Computed values of band gap, ionisation energy and electron affinity for films that contain oxygen

The table below lists the band gap, ionisation energy and electron affinity of 13 films that contain oxygen, as calculated with LDA in CP2K 2026.2. Before the values were computed, the structures were relaxed with PBE.

| crystal | crystal structure | film | band gap (eV) | ionisation energy (eV) | electron affinity (eV) |
|---|---|---|---|---|---|
| Cu3AgO2(0001) | R-3m | 6.2 Å | 0.96 | 5.98 | 5.02 |
| MgZnCdO3(11-20) | P3m1 | 4.7 Å | 0.98 | 5.72 | 4.73 |
| Zn3CdO4(11-20) | P3m1 | 5.0 Å | 1.26 | 6.32 | 5.06 |
| ZnO(10-10) | wurtzite | 5.7 Å | 1.34 | 6.29 | 4.96 |
| In2O3(0001) | R-3c | 7.4 Å | 1.40 | 7.08 | 5.67 |
| Ga2O3(100) | C2/m | 18.2 Å | 1.80 | 7.48 | 5.68 |
| TiSnPb2O6(010) | Amm2 | 12.0 Å | 1.92 | 5.68 | 3.76 |
| ZrO2(010) | P2_1/c | 7.9 Å | 2.20 | 4.08 | 1.87 |
| Y2O3(0001) | R-3c | 15.2 Å | 2.51 | 3.83 | 1.32 |
| ScInO3(0001) | R-3 | 14.5 Å | 2.68 | 6.53 | 3.85 |
| La2MgTiO6(010) | P2_1/c | 11.3 Å | 2.89 | 6.03 | 3.14 |
| LaOF(110) | half-Heusler | 6.1 Å | 3.49 | 4.73 | 1.23 |
| SiGeO4(110) | C222_1 | 15.2 Å | 4.02 | 8.57 | 4.55 |

- The electron affinity ranges from 1.23 eV for LaOF(110) to 5.68 eV for Ga2O3(100).
- The ionisation energy and the electron affinity are seen to rise together in most cases, so that crystals with a higher ionisation energy tend to show a larger electron affinity.
- The trend does not hold for ScInO3(0001) and Cu3AgO2(0001): although ScInO3(0001) has the higher ionisation energy of the two (6.53 eV against 5.98 eV), its electron affinity of 3.85 eV is smaller than the 5.02 eV of Cu3AgO2(0001).
- If Cu3AgO2(0001) is compared with La2MgTiO6(010), the values of ionisation energy, 5.98 eV and 6.03 eV, are seen to be close, while those of electron affinity, 5.02 eV and 3.14 eV, are not.